### Computed maximum shift of a host atom and outward shift of the neighbours for point defects in crystals that contain carbon

This table lists the maximum shift of a host atom and outward shift of the neighbours of 21 point defects in crystals that contain carbon, calculated with GFN1-xTB in tblite 0.8.0.

```
crystal	crystal structure	defect	max. shift of a host atom (Å)	mean outward shift of neighbours (Å)
Si6Ge5C	Pmm2	C-on-Si antisite (site 4 of 4), cell of 48 atoms	0.4	-0.287
TaSi4C5	P3m1	C-on-Si antisite (site 3 of 4), cell of 40 atoms	0.3	-0.266
Si4Ge3C	P-43m	C vacancy, cell of 31 atoms	1.8	-0.257
Si3Ge3SnC	P3m1	C-on-Si antisite (site 1 of 3), cell of 32 atoms	0.3	-0.245
Si4Ge2SnC3	P3m1	C vacancy (site 2 of 3), cell of 29 atoms	1.1	-0.210
Si4SnC5	R3m	C vacancy (site 5 of 5), cell of 39 atoms	0.5	-0.150
VC	rock salt	C vacancy, cell of 31 atoms	0.1	-0.057
Si4Ge4SnC	Cm	Si-on-Ge antisite (site 2 of 4), cell of 30 atoms	0.1	-0.042
TiC	P6_3/mmc	C vacancy, cell of 31 atoms	0.1	-0.032
V2C	CdI2 type	C vacancy, cell of 26 atoms	0.0	-0.022
HfTi5C3N3	Pm	N-on-C antisite (site 2 of 3), cell of 24 atoms	0.1	-0.006
Ti4C3N	R-3m	C-on-N antisite, cell of 32 atoms	0.0	-0.001
Ti2CN	Pmm2	C-on-N antisite, cell of 32 atoms	0.1	0.001
Ge5C	C2/m	C vacancy, cell of 23 atoms	0.4	0.004
Si3Ge4C	P3m1	Ge-on-Si antisite (site 3 of 3), cell of 32 atoms	0.0	0.024
Ti3CN2	I4/mmm	Ti vacancy (next to 4 C and 2 N), cell of 29 atoms	0.1	0.057
Ti4CN3	Pm-3m	Ti vacancy (next to 2 C and 4 N), cell of 31 atoms	0.1	0.070
Si5Ge3SnC3	Cm	Si vacancy (site 1 of 5), cell of 23 atoms	0.4	0.247
Si7SnC8	Pm	Si vacancy (site 4 of 7), cell of 31 atoms	0.4	0.252
Si2GeC	P3m1	Si-on-C antisite, +2% biaxial strain in the (0001) plane, cell of 36 atoms	0.4	0.280
Ge3C	R3m	Ge-on-C antisite, cell of 28 atoms	0.6	0.315
```

In this table, the maximum shift of a host atom and the outward shift of the neighbours don't seem to be related in any clear way. Among these, the Ge-on-C antisite in Ge3C has the largest outward shift of the neighbours (0.315 Å) and the C-on-Si antisite in Si6Ge5C has the smallest outward shift of the neighbours (-0.287 Å).